Crystals of space group R3m that contain sulfur: lattice parameter a and elastic constant C33

Below are the lattice parameter a and elastic constant C33 of 9 crystals of space group R3m that contain sulfur. All values were calculated with PBE+D3(BJ) using VASP 6.6.1.

```
crystal  a (Å)  C33 (GPa)
ReTeS     3.24       65.4
NbS2      3.30       63.1
TaS2      3.32       61.1
NbSeS     3.36       70.0
Al2SeS    3.64       36.1
Ga2SeS    3.68       35.5
BiSbS3    3.94       40.7
In2SeS    3.96       34.9
BiPTe2S   4.00       49.0
```

As a rough rule here, the higher the elastic constant C33, the smaller the lattice parameter a. BiPTe2S and Ga2SeS go against this. The elastic constant C33 of BiPTe2S is higher (49.0 GPa versus 35.5 GPa), but its lattice parameter a, 4.00 Å, is larger than the 3.68 Å of Ga2SeS. The elastic constant C33 ranges from 34.9 GPa for In2SeS up to 70.0 GPa for NbSeS. The elastic constant C33 drops steadily along Al2SeS 36.1 GPa, Ga2SeS 35.5 GPa, In2SeS 34.9 GPa, where only one element moves down its group.